For 8 crystals of space group P-6m2 that contain nitrogen, the formation energy and lattice parameter a were computed with r2SCAN+rVV10 in VASP, and the results appear in the table. The mean atomic mass in the table was not a result of the calculations. It followed directly from the chemical formula.

| crystal | formation energy (eV/atom) | mean atomic mass (u) | a (Å) |
|---|---|---|---|
| In2IN | 0.02 | 93 | 3.6709 |
| Al2B2PN3 | 0.94 | 19 | 3.1963 |
| B3SbN2 | 1.46 | 30 | 3.1202 |
| B2AsN | 0.62 | 28 | 3.0393 |
| B2PN | 0.07 | 17 | 2.9095 |
| B3AsN2 | 0.37 | 23 | 2.8865 |
| B3PN2 | −0.16 | 15 | 2.7851 |
| AlB3N4 | −0.76 | 14 | 2.6981 |

At one end of the range was In2IN, with a lattice parameter a of 3.6709 Å. At the other was AlB3N4, with 2.6981 Å. The lattice parameter a and the mean atomic mass tended to go up together in this table. Not every pair followed this tendency. Al2B2PN3 had the larger lattice parameter a (3.1963 Å against 3.0393 Å for B2AsN), yet its mean atomic mass was lower: 19 u against 28 u. Where only one element changed, moving down its group, the lattice parameter a went up steadily: B3PN2 2.7851 Å, B3AsN2 2.8865 Å, B3SbN2 3.1202 Å.